Here is what I got for 10 point defects in crystals that contain cobalt. The table lists their maximum atomic spin moment and density of states near the Fermi level, all calculated with r2SCAN in the unnamed code.

```
crystal     crystal structure                                                                      defect  max. spin moment of an atom (μB)  DOS within 0.4 eV of the Fermi level (states/eV per atom)
Co3CuN                  Pm-3m                                                 N vacancy, cell of 34 atoms                               1.7                                                      0.557
TaNb2Co8Ni               Pmm2                                                                    12.5% Mn                               2.7                                                      0.582
TiCoSi                  P-62m                                                  As-doped, cell of 27 atoms                               0.6                                                      0.597
CoNiB                    Ima2                                                                      25% Mn                               3.1                                                      0.656
TiCo                CsCl type                                                  Rh-doped, cell of 32 atoms                               1.4                                                      0.657
Ta4Co2N                 Fd-3m                                            B interstitial, cell of 29 atoms                               1.3                                                      0.678
Co2AuSn                  Pmmm  Sn-on-Au antisite, +1% biaxial strain in the (100) plane, cell of 32 atoms                               1.5                                                      0.816
Co                        hcp                                    far pair of Sb dopants, cell of 36 atoms                               1.9                                                      0.860
Co3Si                P6_3/mmc                                                  Sn-doped, cell of 24 atoms                               1.5                                                      0.941
TaCo2                    R-3m         Ta vacancy, +1% biaxial strain in the (111) plane, cell of 23 atoms                               1.7                                                      1.056
```

In this set, the density of states near the Fermi level and the maximum atomic spin moment don't seem to be connected in any obvious way. Of all the entries, the Ta vacancy in TaCo2 comes out with the highest density of states near the Fermi level (1.056 states/eV per atom), while the lowest density of states near the Fermi level belongs to the N vacancy in Co3CuN (0.557 states/eV per atom). I find almost equal density of states near the Fermi level values for CoNiB with 25% Mn and Rh-doped TiCo, 0.656 states/eV per atom and 0.657 states/eV per atom, but a clear gap in the maximum atomic spin moment, 3.1 μB against 1.4 μB.